For 6 crystals of four elements, minimum direct gaps were computed at the WC level with ABINIT, as listed below. The crystal structures had been relaxed with PBE before these calculations. The column of mean atomic mass was taken from the formulas, not computed.

| crystal | structure | mean atomic mass (u) | minimum direct gap (eV) |
|---|---|---|---|
| CsKICl | R3m | 83.6 | 3.79 |
| CsKTeCl6 | F-43m | 56.9 | 2.81 |
| BaSrTi2O6 | P4/mmm | 41.7 | 1.98 |
| ZnPbSeS | Pmm2 | 95.9 | 1.32 |
| Sr2NbAlO6 | P4/mmm | 39.1 | 1.12 |
| ZnCdSeS | Pmm2 | 72.2 | 0.72 |

The mean atomic mass and the minimum direct gap do not follow each other in any clear way here. The minimum direct gap is largest for CsKICl at 3.79 eV and smallest for ZnCdSeS at 0.72 eV.